For 8 crystals that contain vanadium I computed the band gap on the k-point mesh, formation energy and volume per atom with PBE+U in VASP, and the results are collected in the table below. Gaps under 0.1 eV are given as zero. The mean atomic mass in the table is not a calculated result but follows directly from the formula. Keep in mind that this kind of calculation says nothing about whether every one of these crystals can be made. Some are known only on paper.

| crystal | structure | mean atomic mass (u) | gap on the k-point mesh (eV) | formation energy (eV/atom) | volume per atom (Å³) |
|---|---|---|---|---|---|
| V4InO10 | C2/m | 31.91 | 0.0 | -2.198 | 14.2 |
| V2CdO5 | Pmmn | 36.79 | 2.0 | -2.208 | 13.3 |
| Sr2VCu2O5 | Immm | 43.33 | 0.0 | -2.027 | 13.4 |
| La2VNiO6 | P2_1/c | 48.34 | 1.6 | -3.018 | 12.3 |
| CaV4Mn3O12 | Cm | 30.03 | 0.3 | -2.464 | 10.7 |
| Ca3Ti2VO9 | Cmcm | 27.39 | 1.3 | -3.275 | 11.8 |
| V3Tl2BiO8 | C2/m | 64.18 | 0.6 | -1.898 | 14.4 |
| KVMo2O8 | C2/m | 34.16 | 1.8 | -2.263 | 17.6 |

Crystals with a larger volume per atom tend to have a higher formation energy as well, though the trend is not strict. This does not hold for KVMo2O8 and Sr2VCu2O5: the volume per atom of KVMo2O8 is larger (17.6 Å³ compared with 13.4 Å³), but its formation energy is lower, -2.263 eV/atom against -2.027 eV/atom. Looking at the volume per atom, the extremes are KVMo2O8 at 17.6 Å³ and CaV4Mn3O12 at 10.7 Å³.